### Results for crystals of three elements: Debye temperature, shear modulus and minimum optical phonon frequency

Runs with SevenNet-l3i5 in SevenNet 0.13.0 give the Debye temperature, shear modulus and minimum optical phonon frequency of 12 crystals of three elements shown below.

```
crystal      structure  elastic Debye temperature (K)  shear modulus (GPa)  min. optical phonon at Γ (cm⁻¹)
Rb4MoS4          P-43m                          105.7                 3.20                               18
BaSc4Si3        P4/mmm                          320.7                26.67                               66
Ti4AlN5           R-3m                          833.0               142.55                              117
CoAgSb4         P2_1/c                          169.5                16.06                               35
Al5GaN6           P31m                          820.8               111.26                              201
GaInBi2       P4_2/nmc                           67.0                 3.14                               21
Ga2Ge2O7          C2/c                          453.4                48.17                               83
CsNbO3            P4mm                          310.0                29.65                               75
HfPtSi    half-Heusler                          216.1                34.38                              174
Zr2CO             R-3m                          484.8                78.65                              146
Zn3Al2O6           R3m                          501.1                52.74                               62
ScAlO3             R32                          760.6                95.93                              197
```

The shear modulus ranges from 3.14 GPa for GaInBi2 to 142.55 GPa for Ti4AlN5. Crystals with a higher shear modulus tend to have a higher Debye temperature as well. Exceptions exist, among them HfPtSi and BaSc4Si3. The shear modulus of HfPtSi is higher (34.38 GPa versus 26.67 GPa), while its Debye temperature is lower (216.1 K versus 320.7 K).